The table below lists the elastic constant C44, Young's modulus and formation energy of 16 crystals of space group P4/mmm that contain cobalt, which I calculated with PET-OMat-S in UPET.

| crystal | C44 (GPa) | Young's modulus (GPa) | formation energy (eV/atom) |
|---|---|---|---|
| CoMo3 | 108 | 197.11 | 0.1625 |
| Co2RhRu | 176 | 293.28 | 0.1427 |
| Co2IrRu | 195 | 351.82 | 0.0949 |
| ZnFe2Co | 103 | 157.55 | -0.0011 |
| Co6GeSnC2 | 29 | 138.41 | -0.0011 |
| FeCo2Ni | 132 | 214.12 | -0.0280 |
| Mn6Co2CN | 44 | 148.24 | -0.0764 |
| ZnAl3Co12 | 90 | 130.96 | -0.1147 |
| Ti4Al3CoCu8 | 93 | 102.74 | -0.1253 |
| GaInCo6N2 | 72 | 221.44 | -0.1260 |
| AlFe2Co | 97 | 107.86 | -0.2087 |
| YCoGe5 | 19 | 70.30 | -0.2438 |
| CoPdSi2 | 18 | 68.28 | -0.2940 |
| Ti2AlCo | 55 | 107.98 | -0.3545 |
| TaCo2Ir | 188 | 386.79 | -0.4020 |
| Al5Co4Pt | 115 | 232.06 | -0.6669 |

I obtain the highest Young's modulus for TaCo2Ir, with 386.79 GPa, and the lowest for CoPdSi2, with 68.28 GPa. In general, the elastic constant C44 is higher where the Young's modulus is higher, though not in every case. This does not hold for Co6GeSnC2 and Ti4Al3CoCu8. Although the Young's modulus of Co6GeSnC2 is higher (138.41 GPa compared with 102.74 GPa), its elastic constant C44 of 29 GPa is lower than the 93 GPa of Ti4Al3CoCu8.